# Results for crystals that contain carbon: effective electron mass and band gap

The table lists effective electron mass and band gap for 15 crystals that contain carbon, calculated with mBJ in VASP. Structural relaxation was performed separately, with PBE. The column for mean atomic mass is derived from the composition alone.

```
crystal,structure,electron mass (mₑ),band gap (eV),mean atomic mass (u)
Si2PbC3,Imm2,0.35,1.288,49.90
TiSiC2,P6_3mc,0.42,1.304,24.99
HfSi3C4,P3m1,0.54,1.575,38.85
HfSiC2,P6_3mc,0.65,1.863,57.65
HfSiC2,R3m,0.75,1.952,57.65
Ag2CO3,C2/m,0.63,2.411,45.96
BaTeCNCl,P2_1/m,1.91,3.320,65.28
Sn2CO6,C222,0.52,3.401,38.38
SiSn2CO8,C2,0.81,4.388,33.79
Y2C2N4O,C2/c,1.79,4.430,30.43
Na4ZrCO6,C2,2.04,6.088,24.27
ZnCO3,R-3c,0.87,6.097,25.08
Li2CO3,C2/m,2.20,6.822,12.31
BaCNClO,P2_1/m,1.67,6.856,42.96
CO2,P6_222,0.93,7.414,14.67
```

Of all entries, CO2 has the largest band gap, 7.414 eV, and Si2PbC3 the smallest, 1.288 eV. Crystals with a larger band gap mostly have a larger effective electron mass as well. Compare ZnCO3 (band gap 6.097 eV, effective electron mass 0.87 mₑ) with BaTeCNCl (band gap 3.320 eV, effective electron mass 1.91 mₑ). Here the crystal with the larger band gap has the smaller effective electron mass. SiSn2CO8 and Y2C2N4O have nearly the same band gap (4.388 eV and 4.430 eV) but clearly different effective electron masses (0.81 mₑ and 1.79 mₑ).